Density of states near the Fermi level, maximum atomic spin moment, mean nearest-neighbour distance and work function of films with (100) faces that contain cobalt

This table gives calculated density of states near the Fermi level, maximum atomic spin moment, mean nearest-neighbour distance and work function for 11 films with (100) faces that contain cobalt. The calculations used PBE and were run in VASP 6.6.1.

```
crystal	crystal structure	film	DOS within 0.2 eV of the Fermi level (states/eV per atom)	max. spin moment of an atom (μB)	mean nearest-neighbour distance (Å)	work function (eV)
Fe2Co(100)	Fmmm	4.3 Å	1.3	2.96	2.397	3.8
FeCoNi(100)	Imm2	3.7 Å	1.3	2.92	2.347	4.3
Co3Ag(100)	I4/mmm	3.7 Å	1.1	1.82	2.455	4.5
CoIrRu(100)	Imm2	6.7 Å	1.4	1.65	2.531	4.6
Ti2Al3Co5Cu5(100)	–	7 Å, Ti at the surface	0.8	1.23	2.423	4.0
Zr2Al3Co3(100)	–	8 Å, Co at the surface	1.0	0.93	2.467	3.9
Ti5Co2Cu3(100)	–	8 Å, Co at the surface	1.1	0.85	2.482	3.8
CoRuSi2(100)	P2_1	13.8 Å	0.5	0.66	2.325	4.4
ZrTiCoSi2(100)	I-4m2	5.7 Å	0.8	0.55	2.462	4.0
Ti5Al9Co6(100)	–	10 Å, Co at the surface	1.0	0.35	2.501	4.1
Al2CoNi(100)	I4/mmm	10.1 Å	0.6	0.06	2.445	4.8
```

The 4 crystals that contain titanium have a mean work function of 4.0 eV, the rest one of 4.3 eV. There is no obvious link between the maximum atomic spin moment and the work function here.